### Crystals of space group R-3m: calculated maximum atomic spin moment and density of states near the Fermi level

Calculations with SCAN in VASP 6.6.1 supplied the maximum atomic spin moment and density of states near the Fermi level shown here for 11 crystals of space group R-3m. All crystal structures had been relaxed with PBEsol before these calculations.

```
crystal  max. spin moment of an atom (μB)  DOS within 0.2 eV of the Fermi level (states/eV per atom)
NiPtO2                               1.17                                                        0.4
HfVO4                                1.13                                                        0.5
Fe3Sn2                               2.41                                                        0.5
TiOF                                 0.95                                                        0.6
FeCo                                 2.72                                                        0.7
Ru3Sn2                               0.55                                                        0.7
FeAu                                 3.11                                                        0.8
Co4Rh                                1.98                                                        0.8
FePd                                 3.09                                                        0.8
MnW                                  2.42                                                        1.0
Ni3Pd                                0.84                                                        1.1
```

At 3.11 μB, the maximum atomic spin moment of FeAu is the largest listed. Ru3Sn2 sits at the other end with 0.55 μB. Comparing density of states near the Fermi level with maximum atomic spin moment across the entries reveals no clear pattern. Averaged over the 4 crystals that contain iron, the maximum atomic spin moment is 2.83 μB. For the rest, it is 1.29 μB.